We calculate the band gaps of 7 crystals that contain silver with PBE, running CP2K 2026.2, and collect the results in this table. Before these calculations, we relax all crystal structures with rev-vdW-DF2. The mean atomic mass does not come from the calculations. It follows directly from the formula.

```
crystal	structure	band gap (eV)	mean atomic mass (u)
AgPNCl	R3m	0.00	47.08
InAgSi	I4mm	0.00	83.59
AgSbNCl	R3m	0.36	69.77
AgBiNCl	R3m	0.66	91.58
Ag2ReCl6	R-3	0.76	68.29
LaAgNCl	R3m	1.58	74.06
TlAgTeO3	Iba2	2.03	81.31
```

We see no clear link between the band gap and the mean atomic mass across this table.